For each of 12 crystals of two elements, the workflow calculated the formation energy and bulk modulus with HSE06, using the unnamed code. The results are collected in the following table.

| crystal | structure | formation energy (eV/atom) | bulk modulus (GPa) |
|---|---|---|---|
| ThBi | CsCl type | −0.71 | 81 |
| CoGe2 | fluorite | 0.05 | 142 |
| PtAs | NiAs type | −0.34 | 153 |
| RhSn2 | fluorite | −0.54 | 118 |
| WMo | CsCl type | −0.01 | 310 |
| MgS | zinc blende | −1.57 | 59 |
| PtSb | NiAs type | −0.54 | 141 |
| Cu2C | antifluorite | 1.08 | 180 |
| CeO2 | fluorite | −3.69 | 209 |
| HfN | rock salt | −1.76 | 287 |
| ThBi | NiAs type | −0.72 | 72 |
| PdSn2 | fluorite | −0.45 | 91 |

Within this set of crystals, the bulk modulus does not depend on the formation energy in any evident manner. Among all entries, Cu2C shows the highest formation energy and CeO2 the lowest formation energy, with values of 1.08 eV/atom and −3.69 eV/atom respectively.